Below are the effective hole mass and effective electron mass of 11 crystals that contain magnesium. They come from PBE calculations in Quantum ESPRESSO. Unlike the other columns, the mean atomic mass needs no calculation. The formula gives it.

```json
[
  {"crystal": "MgZn2CdTe4 (Pm)", "mean atomic mass (u)": 97, "hole mass (mₑ)": 0.22, "electron mass (mₑ)": 0.10},
  {"crystal": "MgZn3Te4 (Cm)", "mean atomic mass (u)": 91, "hole mass (mₑ)": 0.26, "electron mass (mₑ)": 0.10},
  {"crystal": "Mg5Te3Se2 (R3m)", "mean atomic mass (u)": 66, "hole mass (mₑ)": 0.51, "electron mass (mₑ)": 0.19},
  {"crystal": "MgZnCd2S4 (I-4)", "mean atomic mass (u)": 55, "hole mass (mₑ)": 0.42, "electron mass (mₑ)": 0.18},
  {"crystal": "MgTa2SnO8 (Amm2)", "mean atomic mass (u)": 53, "hole mass (mₑ)": 1.53, "electron mass (mₑ)": 1.02},
  {"crystal": "MgZn2Cd3O6 (Cm)", "mean atomic mass (u)": 49, "hole mass (mₑ)": 0.30, "electron mass (mₑ)": 0.11},
  {"crystal": "MgZn2CdO4 (Cm)", "mean atomic mass (u)": 41, "hole mass (mₑ)": 0.59, "electron mass (mₑ)": 0.17},
  {"crystal": "Mg2GeSnO4 (Pm)", "mean atomic mass (u)": 38, "hole mass (mₑ)": 1.17, "electron mass (mₑ)": 0.60},
  {"crystal": "MgZn2O3 (P6_3mc)", "mean atomic mass (u)": 34, "hole mass (mₑ)": 0.68, "electron mass (mₑ)": 0.22},
  {"crystal": "MgZnO2 (P3m1)", "mean atomic mass (u)": 30, "hole mass (mₑ)": 0.98, "electron mass (mₑ)": 0.26},
  {"crystal": "MgMnO2 (Cm)", "mean atomic mass (u)": 28, "hole mass (mₑ)": 2.63, "electron mass (mₑ)": 0.26}
]
```

The 7 crystals that contain zinc have a mean effective electron mass of 0.16 mₑ. The others have a mean of 0.52 mₑ. Effective electron mass and effective hole mass mostly rise together. A larger effective electron mass usually comes with a larger effective hole mass. An exception is Mg2GeSnO4. Its effective electron mass of 0.60 mₑ is larger than the 0.26 mₑ of MgMnO2. Its effective hole mass of 1.17 mₑ is smaller than the 2.63 mₑ of MgMnO2.